**Calculated surface energy and mean nearest-neighbour distance of films with (11-20) faces that contain tellurium**

The calculations covered 14 films with (11-20) faces that contain tellurium. They were done in UPET with PET-OMat-S+D3(BJ). The table records the surface energy and mean nearest-neighbour distance for each.

| crystal | crystal structure | film | surface energy (J/m²) | mean nearest-neighbour distance (Å) |
|---|---|---|---|---|
| ZnBeTeS(11-20) | R3m | 7.8 Å | 0.15 | 2.2386 |
| HgCdTe2(11-20) | R3m | 9.2 Å | 0.30 | 2.7867 |
| HgZnTe2(11-20) | R3m | 8.9 Å | 0.31 | 2.6637 |
| CdTe(11-20) | wurtzite | 9.3 Å | 0.32 | 2.7929 |
| ZnCdTe2(11-20) | P3m1 | 9.0 Å | 0.33 | 2.6806 |
| MgZn2Cd2Te5(11-20) | R3m | 4.5 Å | 0.35 | 2.6630 |
| Cd5Te4Se(11-20) | R3m | 9.1 Å | 0.35 | 2.7423 |
| Mg3HgTe2S2(11-20) | P3m1 | 8.6 Å | 0.38 | 2.5174 |
| LiInTe2(11-20) | P3m1 | 6.9 Å | 0.38 | 2.7104 |
| MgCdTe2(11-20) | P3m1 | 6.8 Å | 0.40 | 2.7644 |
| ZnTe(11-20) | wurtzite | 8.6 Å | 0.41 | 2.6029 |
| ZnBe3Te2S2(11-20) | R3m | 7.7 Å | 0.58 | 2.1983 |
| NaSbTe2(11-20) | R-3m | 6.5 Å | 0.63 | 3.0543 |
| Y2Ni2SiTe(11-20) | R3m | 4.3 Å | 1.41 | 2.4474 |

The surface energy was highest for Y2Ni2SiTe(11-20) (1.41 J/m²) and lowest for ZnBeTeS(11-20) (0.15 J/m²). In these crystals, the mean nearest-neighbour distance did not follow the surface energy in any clear way.